# Computed mean nearest-neighbour distance, density and formation energy of crystals of space group Imm2

Listed here are 7 crystals of space group Imm2 together with their mean nearest-neighbour distance, density and formation energy. The calculations used MACE-MPA-0+D3(BJ) as implemented in MACE.

| crystal | mean nearest-neighbour distance (Å) | density (g/cm³) | formation energy (eV/atom) |
|---|---|---|---|
| Li4NbBi2SbO12 | 1.943 | 4.72 | -1.647 |
| Al3BiAs2 | 2.499 | 4.83 | -0.178 |
| SiCO4 | 1.441 | 2.28 | -1.890 |
| Cd4Hg4TeSe4S3 | 2.607 | 6.49 | -0.368 |
| YScAlN3 | 2.147 | 4.92 | -1.591 |
| BaHfAl2O6 | 1.994 | 6.99 | -3.170 |
| Na2Bi2SO3 | 2.337 | 5.85 | -1.310 |

Cd4Hg4TeSe4S3 and SiCO4 mark the two ends of the range in mean nearest-neighbour distance, with 2.607 Å and 1.441 Å. Crystals with a larger mean nearest-neighbour distance mostly have a higher formation energy as well. Cd4Hg4TeSe4S3 and Al3BiAs2 go against this: Cd4Hg4TeSe4S3 has the larger mean nearest-neighbour distance of the two (2.607 Å against 2.499 Å), yet its formation energy is lower, -0.368 eV/atom against -0.178 eV/atom. Calculations of this kind do not show whether all of these crystals can be made, and some exist only on paper.